Lattice parameter c and maximum zone-centre phonon frequency without LO shift of crystals of the WC type

All of the numbers in the following table come from calculations with PET-MAD-S 1.6, run in UPET. They give the lattice parameter c and maximum zone-centre phonon frequency without LO shift of 8 crystals of the WC type.

| crystal | c (Å) | max. phonon at Γ, no LO shift (cm⁻¹) |
|---|---|---|
| MoN | 2.854 | 391.82 |
| CuIr | 4.259 | 248.70 |
| HgPb | 5.265 | 81.80 |
| CrN | 2.587 | 547.18 |
| AlAg | 4.471 | 235.67 |
| ZnPb | 4.276 | 135.38 |
| NbN | 2.885 | 513.76 |
| NbP | 3.353 | 352.96 |

As a rule of thumb for this table, a larger lattice parameter c mostly comes with a lower maximum zone-centre phonon frequency without LO shift, even if not every pair of crystals follows it. Not every pair follows the trend, however. AlAg has a larger lattice parameter c than ZnPb, with 4.471 Å compared with 4.276 Å, but its maximum zone-centre phonon frequency without LO shift of 235.67 cm⁻¹ is higher than the 135.38 cm⁻¹ of ZnPb. Of all the crystals listed, HgPb has the largest lattice parameter c (5.265 Å) and CrN the smallest (2.587 Å).